## Density and volume per atom for a set of crystals that contain antimony

Below are calculated density and volume per atom for 7 crystals that contain antimony. The calculations used PBE and ran in VASP 6.6.1. The mean atomic mass is not a calculated result. It follows directly from each formula.

| crystal | structure | density (g/cm³) | volume per atom (Å³) | mean atomic mass (u) |
|---|---|---|---|---|
| Be2SbP3 | P1 | 3.59 | 17.9 | 38.78 |
| Be3Sb | P-62m | 4.25 | 14.5 | 37.20 |
| GeSb2Te4 | I-42m | 4.68 | 41.9 | 118.08 |
| AlBSb3P2 | P4/mmm | 5.02 | 22.0 | 66.43 |
| SbS | P4/mmm | 5.19 | 24.6 | 76.91 |
| MoSb5 | P-6m2 | 7.69 | 25.4 | 117.46 |
| MoSb | P2_13 | 9.59 | 18.9 | 108.86 |

Crystals with a larger volume per atom mostly have a higher mean atomic mass as well. The rule is not strict, though. AlBSb3P2 and MoSb go against the trend. The volume per atom is 22.0 Å³ for AlBSb3P2 and 18.9 Å³ for MoSb. But the mean atomic mass is 66.43 u for AlBSb3P2 and 108.86 u for MoSb, so it is lower for AlBSb3P2. With PBE, crystals usually end up slightly larger than in measurements. So the densities are slightly too low.